Here you'll find 8 point defects in crystals that contain arsenic. For each, the substitution energy, change in volume per atom and distance to the site's neighbours were calculated with SevenNet-0 in SevenNet.

```
crystal    crystal structure                                                              defect  substitution energy (eV)  change in volume (%)  mean distance to neighbours (Å)
AlGaAsN                 P3m1  Be-doped, −1% biaxial strain in the (0001) plane, cell of 36 atoms                    -0.422                -0.866                           1.6206
VZn2BAs4                 I-4                                          Ge-doped, cell of 32 atoms                    -0.553                 3.067                           2.4762
Al4SbAsP2              P-42m                                          Se-doped, cell of 32 atoms                    -0.237                 0.712                           2.5091
NbSiAs                P4/nmm                                          Cu-doped, cell of 24 atoms                     0.842                 0.009                           2.5676
Ga3AlAs4               P-4m2   Hg-doped, +1% biaxial strain in the (001) plane, cell of 32 atoms                     1.093                 1.149                           2.6121
Ga3InAs4               P-43m                                          Sn-doped, cell of 32 atoms                     0.624                 1.612                           2.6813
Al2AsP                 P-3m1                                          Ge-doped, cell of 48 atoms                     1.174                 0.314                           2.6986
Zr2As3Se                P4mm                                          Cl-doped, cell of 24 atoms                     0.044                -0.055                           2.8973
```

Crystals with a higher substitution energy tend to have a larger distance to the site's neighbours as well. Compare Hg-doped Ga3AlAs4 with Cl-doped Zr2As3Se. Although the substitution energy of Hg-doped Ga3AlAs4 is higher (1.093 eV against 0.044 eV), its distance to the site's neighbours is smaller, at 2.6121 Å against 2.8973 Å. At 1.174 eV, the substitution energy of Ge-doped Al2AsP is the highest substitution energy here. The lowest substitution energy is that of Ge-doped VZn2BAs4, at -0.553 eV. Each defect is neutral, and its energy assumes atoms are exchanged with the pure elements.